This report covers 8 point defects in crystals that contain oxygen. Their gap between filled and empty levels and maximum atomic spin moment were obtained from HLE17 calculations carried out with VASP. We did not relax the structures with the same method. They had been relaxed with r2SCAN before these calculations.

```
crystal   crystal structure                      defect  gap between filled and empty levels (eV)  max. spin moment of an atom (μB)
SiO2                 rutile                     6.25% H                                       1.0                               0.2
BaGeB2O6                R-3  Ga-doped, cell of 70 atoms                                       0.0                               0.1
LaCuO2                 R-3m                      25% Cd                                       0.4                               0.2
Ni2SiO4              spinel                     12.5% C                                       0.9                               1.6
ScNbO4                 P2/c  Sn-doped, cell of 48 atoms                                       0.0                               0.3
SrO2                   Cmcm   Y-doped, cell of 36 atoms                                       2.2                               0.5
TiO2                 rutile                      25% La                                       1.6                               0.8
V2O5                   Pmmn  As-doped, cell of 28 atoms                                       0.0                               1.3
```

Knowing the maximum atomic spin moment of a crystal in this table tells you little about its gap between filled and empty levels.